A table of distance to the site's neighbours and change in volume per atom for point defects in crystals that contain zinc

We calculated the distance to the site's neighbours and change in volume per atom for 20 point defects in crystals that contain zinc and collected the results in the table below. The method was PET-OMat-S, and the program was UPET.

| crystal | crystal structure | defect | mean distance to neighbours (Å) | change in volume (%) |
|---|---|---|---|---|
| MgZn5O6 | R3 | In-doped, cell of 24 atoms | 2.145 | 3.685 |
| Zn2SiO4 | I-42d | Sb-doped, cell of 28 atoms | 1.993 | 5.208 |
| ZnGeSb2 | P-4m2 | In-doped, cell of 32 atoms | 3.067 | 1.395 |
| ZnIn2Se4 | I-4 | Sn-doped, −1% biaxial strain in the (001) plane, cell of 35 atoms | 2.620 | -0.020 |
| ZnAl2 | P-3m1 | In-doped, cell of 24 atoms | 2.933 | 3.184 |
| MgZn7O8 | Pm | 7.14% Cu | 2.015 | -0.215 |
| ZnCd5S6 | P3m1 | Se-doped, cell of 36 atoms | 2.598 | 0.756 |
| CaZn2Sb2 | P-3m1 | Cu-doped, cell of 30 atoms | 2.707 | -0.953 |
| ZnCdO2 | P3m1 | Ni-doped, cell of 36 atoms | 2.035 | -0.116 |
| Mg6ZnO7 | R-3m | 14.3% N | 2.195 | 1.618 |
| Zn3Cd2Te2S3 | R3m | Cl-doped, cell of 40 atoms | 2.831 | -0.091 |
| Zn3CdTe2S2 | Cmm2 | 25% As | 2.500 | -3.229 |
| Zn2SeS | P3m1 | 16.7% P | 2.404 | -1.030 |
| MgZn2O3 | Cm | 12.5% In | 2.144 | 3.975 |
| Zn2CdSeS2 | Cm | 25% P | 2.444 | 0.329 |
| MgZn4Cd3O8 | P3m1 | 25% Ni | 2.022 | -0.302 |
| MgZnO2 | P-4m2 | 25% Au | 2.272 | 4.019 |
| ZnS | P6_3mc | B-doped, cell of 36 atoms | 1.992 | -2.668 |
| Zn3CdO4 | Pm | Al-doped, −1.5% biaxial strain in the (001) plane, cell of 32 atoms | 1.803 | -0.264 |
| ZnO | zinc blende | 3.7% Pb | 2.314 | 2.235 |

Of all the crystals, Sb-doped Zn2SiO4 had the largest change in volume per atom (5.208 %), while Zn3CdTe2S2 with 25% As had the smallest (-3.229 %). We also compared the distance to the site's neighbours with the change in volume per atom, but in this table the two showed no clear relation.